So far, 11 crystals of space group R3m that contain nitrogen have been calculated with PET-MAD-S 1.6 in UPET 0.3.1, and their volume per atom, formation energy and density are listed in the table. Unlike the other columns, the mean atomic mass comes from the formula and not from the calculations.

| crystal | mean atomic mass (u) | volume per atom (Å³) | formation energy (eV/atom) | density (g/cm³) |
|---|---|---|---|---|
| Al4Sb2PN | 50 | 21.807 | -0.252 | 3.8 |
| InTlPN | 91 | 21.137 | 0.284 | 7.2 |
| In2PN | 69 | 20.291 | -0.070 | 5.6 |
| Ga2SbN | 69 | 19.156 | 0.124 | 6.0 |
| Al3Ga2As3N2 | 47 | 17.605 | -0.409 | 4.5 |
| AlInAsN | 58 | 17.534 | -0.464 | 5.5 |
| Ga7P3N4 | 46 | 14.850 | -0.354 | 5.1 |
| YSc2AlN4 | 33 | 11.322 | -1.865 | 4.8 |
| TaMoCN | 76 | 10.778 | -0.597 | 11.7 |
| TaWCN | 98 | 10.759 | -0.440 | 15.1 |
| AlInB2N4 | 27 | 9.265 | -0.512 | 4.9 |

Among these crystals, TaWCN has the highest density (15.1 g/cm³) and Al4Sb2PN the lowest (3.8 g/cm³). As a rule, a higher mean atomic mass goes along with a higher density in this table.

Against this trend, Al4Sb2PN has a higher mean atomic mass than AlInB2N4 (50 u and 27 u), but its density of 3.8 g/cm³ is lower than the 4.9 g/cm³ of AlInB2N4. Despite heavier atoms, Al4Sb2PN is less dense than AlInB2N4. Each atom of Al4Sb2PN occupies 21.807 Å³, each of AlInB2N4 only 9.265 Å³, and with density being mean atomic mass over volume per atom, this explains the result. Of the crystals listed, 5 contain aluminium. Their mean density is 4.7 g/cm³, while the remaining ones average 8.4 g/cm³.